### Effective hole mass and effective electron mass for a set of crystals that contain arsenic: calculated values

For 20 crystals that contain arsenic, the effective hole mass and effective electron mass were calculated with GLLB-SC using GPAW. The results are collected in the following table. The atomic positions and cell parameters were fixed at the result of a preceding relaxation with r2SCAN.

```
crystal       structure  hole mass (mₑ)  electron mass (mₑ)
Tl3AsSe2S            Cm            0.49                0.40
MgGeAs2           I-42d            0.20                0.11
ZnSiAsP              Cc            0.25                0.37
Al2In2AsP3         Amm2            0.28                0.32
K3Cu3As2           R-3m            0.98                0.49
CaMg2AsP           P3m1            0.40                0.42
B3SbAs2            Imm2            0.23                0.29
As2Se3             Pnma            0.42                0.20
BaSrCd4As4        P-3m1            0.12                0.08
GaAlAs2             R3m            0.18                0.08
AlGa3As3P            Cm            0.19                0.10
AlGaIn2AsP3        Amm2            0.23                0.13
GaAs           wurtzite            0.13                0.05
Ga2AsP               Cm            0.18                0.09
Ga8Sb2As3P3          Pm            0.12                0.06
MgGeAsP      I2_12_12_1            0.27                0.43
CaAs2C             R-3m            0.29                1.14
GaAl3As4             Cm            0.29                0.17
Ta2SbAsO8            P1            1.36                1.77
Ga3As2P              Cc            0.16                0.07
```

As a rule, the crystals whose effective hole mass is larger are also those whose effective electron mass is larger. The tendency is not without exceptions. Not every pair follows the trend, however. As2Se3 has a larger effective hole mass than MgGeAsP, with 0.42 mₑ compared with 0.27 mₑ, but its effective electron mass of 0.20 mₑ is smaller than the 0.43 mₑ of MgGeAsP. Averaged over the 3 crystals that contain antimony, the effective electron mass is 0.71 mₑ. For the others, the average is 0.27 mₑ. Of the crystals in the table, Ta2SbAsO8 has the largest effective electron mass at 1.77 mₑ, and GaAs the smallest at 0.05 mₑ.